The table below lists the volume per atom, lattice parameter b and formation energy of 9 crystals of space group Immm that contain carbon, calculated at the PBEsol level with GPAW. The mean atomic mass is derived from the formula, not from the calculations.

```
crystal    volume per atom (Å³)  b (Å)  mean atomic mass (u)  formation energy (eV/atom)
Zr2Hf3C5                 12.457  4.634                  77.8                     -0.9764
Hf4WC5                   11.782  4.554                  95.8                     -0.7927
Hf2VC3                   11.181  4.489                  74.0                     -0.7081
Zr2Nb3CN4                11.088  4.439                  52.9                     -1.3396
Hf2Nb3CN4                11.002  4.419                  70.4                     -1.3362
Ta4WC5                   10.810  4.417                  96.8                     -0.5002
Ta2VC3                   10.354  4.366                  74.8                     -0.5784
Ta2NbV2C5                10.219  4.348                  61.7                     -0.5466
Ti2Nb3CN4                10.123  4.319                  44.2                     -1.3484
```

- Zr2Hf3C5 shows the largest volume per atom in the table, at 12.457 Å³, whilst Ti2Nb3CN4 shows the smallest, at 10.123 Å³.
- The ranking by lattice parameter b follows the ranking by volume per atom exactly.
- In the series Ti2Nb3CN4 10.123 Å³, Zr2Nb3CN4 11.088 Å³, Hf2Nb3CN4 11.002 Å³, one element is replaced by the next one down its group, but the volume per atom neither rises nor falls throughout.
- For the 4 entries that contain hafnium, the mean volume per atom is 11.605 Å³. The remaining entries have a mean of 10.519 Å³.

It should be borne in mind that some of these crystals exist only on paper, and the calculations do not establish whether all of them can be made.